We calculated change in volume per atom and distance to the site's neighbours for 15 point defects in crystals that contain tin with PET-MAD-S 1.6. UPET was used for all runs. The results are listed below.

| crystal | crystal structure | defect | change in volume (%) | mean distance to neighbours (Å) |
|---|---|---|---|---|
| CdSnO3 | C2/m | 16.7% Sb | 0.641 | 2.03 |
| Lu6ZnSnC2 | P4/mmm | B-doped, cell of 30 atoms | 1.194 | 2.40 |
| Si2Ge3Sn | P3m1 | 8.33% P | −0.621 | 2.48 |
| Si5GeSn2 | R3m | P-doped, cell of 48 atoms | −0.093 | 2.49 |
| Si5Sn3 | P3m1 | 5% Al | 0.701 | 2.53 |
| ZnSnAs2 | R3m | 7.14% Se | 0.781 | 2.58 |
| Si3Ge2Sn | P3m1 | 25% Pb | 0.880 | 2.65 |
| Si3Ge4Sn | Amm2 | 12.5% Sb, +2.4% biaxial strain in the (001) plane | 2.202 | 2.65 |
| SiGe5Sn4 | Imm2 | 25% Sb | 1.787 | 2.67 |
| Si2GeSn | P3m1 | 25% Bi | 2.250 | 2.75 |
| Sn4As3 | R-3m | 16.7% P | −1.306 | 2.81 |
| HfTiNi2Sn2 | Pmn2_1 | Bi-doped, cell of 24 atoms | 0.748 | 2.89 |
| GeSn | C2/m | 16.7% Si, +4.5% biaxial strain in the (010) plane | −2.418 | 3.02 |
| Hf2SnC | P6_3/mmc | Ga-doped, cell of 32 atoms | −0.929 | 3.17 |
| Cd6SnSb | P4/mmm | 8.33% Pb | 2.385 | 3.25 |

Cd6SnSb with 8.33% Pb and CdSnO3 with 16.7% Sb mark the two ends of the distance to the site's neighbours range. The value is 3.25 Å for Cd6SnSb with 8.33% Pb and 2.03 Å for CdSnO3 with 16.7% Sb. No clear link between the change in volume per atom and the distance to the site's neighbours is seen here.